**Calculated degree of spin polarisation near the Fermi level, density of states near the Fermi level and net spin moment per atom for crystals that contain iron**

The table below holds calculated values of degree of spin polarisation near the Fermi level, density of states near the Fermi level and net spin moment per atom for 15 crystals that contain iron. All of them come from PBEsol runs in GPAW 26.7.0. A relaxation with PBE provides the crystal structures used here.

\begin{tabular}{lrrr}
\hline
crystal & degree of spin polarisation (\%) & DOS within 0.2 eV of the Fermi level (states/eV per atom) & net moment per atom (μB) \\
\hline
FePtIr6 (P4/mmm) & 21.3 & 1.25 & 0.29 \\
BaSrFeBiSe6 (F-43m) & 17.4 & 0.86 & 0.31 \\
FeMo3N4 (P2/m) & 2.8 & 0.60 & 0.33 \\
FeAuIr6 (P4/mmm) & 30.4 & 1.33 & 0.35 \\
FePt9 (P-6m2) & 0.6 & 1.51 & 0.37 \\
Ba2TaFeO6 (P4/mmm) & 56.1 & 0.23 & 0.42 \\
Ba2NbFeO6 (Amm2) & 55.2 & 0.23 & 0.43 \\
FePtSb (P-62m) & 62.8 & 1.26 & 0.89 \\
FeO (P4\_2/mmc) & 64.9 & 0.96 & 1.08 \\
Mn3FeSb4 (P2/m) & 31.6 & 0.88 & 1.38 \\
Fe2Co7Ni (P3m1) & 57.0 & 1.02 & 1.67 \\
MnFe4Ni3Pt2 (P4mm) & 45.8 & 0.83 & 1.72 \\
FeCo3 (Pmm2) & 64.8 & 1.13 & 1.81 \\
Mn2CdFe4Pb (R-3m) & 40.9 & 1.23 & 1.83 \\
Fe2Pt (CdI2 type) & 65.7 & 1.07 & 1.97 \\
\hline
\end{tabular}

In most pairs of crystals, the one with the larger net spin moment per atom also has the higher degree of spin polarisation near the Fermi level. Mn2CdFe4Pb and FePtSb go against this tendency: Mn2CdFe4Pb has the larger net spin moment per atom (1.83 μB against 0.89 μB), yet its degree of spin polarisation near the Fermi level is lower (40.9 % against 62.8 %). Crystals that contain manganese (3 of them) reach a mean net spin moment per atom of 1.64 μB, against 0.83 μB for the rest.